Below are the work function and density of states near the Fermi level of 6 sheets that contain selenium. All values come from calculations with PBE in PySCF. Structures used here come from an earlier relaxation with PBE+D3(BJ).

| crystal | form | work function (eV) | DOS within 0.2 eV of the Fermi level (states/eV per atom) |
|---|---|---|---|
| CuSe | single layer | 5.6 | 0.6 |
| TaSnSe2S2 | 2 layers | 5.5 | 0.4 |
| MoSnSe2S2 | single layer | 5.8 | 0.4 |
| MoTeSe | 2 layers | 4.7 | 0.3 |
| TiSe2 | 2 layers | 5.4 | 0.3 |
| TiSnSe2S2 | 2 layers | 5.9 | 0.2 |

Between the density of states near the Fermi level and the work function, no clear relation can be seen in these results. The largest work function in the table belongs to TiSnSe2S2 (5.9 eV), the smallest to MoTeSe (4.7 eV).